Gap between filled and empty levels and maximum atomic spin moment in point defects in crystals that contain iodine, calculated values

We tabulate the gap between filled and empty levels and maximum atomic spin moment for 7 point defects in crystals that contain iodine. Every entry was calculated. The method is LDA, and the program is VASP.

<table>
<tr><th>crystal</th><th>crystal structure</th><th>defect</th><th>gap between filled and empty levels (eV)</th><th>max. spin moment of an atom (μB)</th></tr>
<tr><td>CsKHI</td><td>P4mm</td><td>S-doped, cell of 32 atoms</td><td>0.000</td><td>0.118</td></tr>
<tr><td>RbKIBr</td><td>R3m</td><td>S-doped, cell of 28 atoms</td><td>0.000</td><td>0.448</td></tr>
<tr><td>La2I3Cl3</td><td>Amm2</td><td>La interstitial, cell of 25 atoms</td><td>0.000</td><td>0.212</td></tr>
<tr><td>Ba4ICl7</td><td>Pm</td><td>Cl vacancy (site 6 of 7), cell of 23 atoms</td><td>0.021</td><td>0.027</td></tr>
<tr><td>NaIO4</td><td>I4_1/a</td><td>I vacancy, cell of 23 atoms</td><td>0.421</td><td>0.397</td></tr>
<tr><td>Mg4I3Br5</td><td>–</td><td>11.1% S, sheet</td><td>0.444</td><td>0.372</td></tr>
<tr><td>CsICl2</td><td>R-3m</td><td>Cl vacancy, cell of 31 atoms</td><td>0.483</td><td>0.356</td></tr>
</table>

There is no clear trend of the maximum atomic spin moment with the gap between filled and empty levels in this table.